# Crystals of space group P-3m1, calculated Fermi velocity, formation energy, volume per atom and density

The table lists Fermi velocity, formation energy, volume per atom and density for 10 crystals of space group P-3m1, calculated with PBEsol in GPAW 26.7.0.

```
crystal	mean Fermi velocity (×10⁵ m/s)	formation energy (eV/atom)	volume per atom (Å³)	density (g/cm³)
InAuSn2	9.32	-0.1057	25.543	8.926
InPdSn2	7.32	-0.3069	23.506	8.100
InCuSn2	9.27	-0.0062	23.067	7.483
ZrTa	2.94	0.2446	19.842	11.389
TiCrSe2	2.81	-0.7140	16.803	6.369
CoNiSn2	5.57	-0.1972	16.573	8.893
NbMo2	7.56	-0.0911	15.922	9.901
CoNi2	3.12	-0.0031	10.451	9.339
NbVN2	2.79	-1.1725	9.561	7.462
VMoN2	4.97	-0.9342	9.135	7.949
```

Formation energy ranges from -1.1725 eV/atom for NbVN2 to 0.2446 eV/atom for ZrTa. By and large, the crystals with the higher density are also those with the higher formation energy. Compare CoNiSn2 with InCuSn2. With 8.893 g/cm³, CoNiSn2 has the higher density (against 7.483 g/cm³), yet its formation energy of -0.1972 eV/atom is lower than the -0.0062 eV/atom of InCuSn2.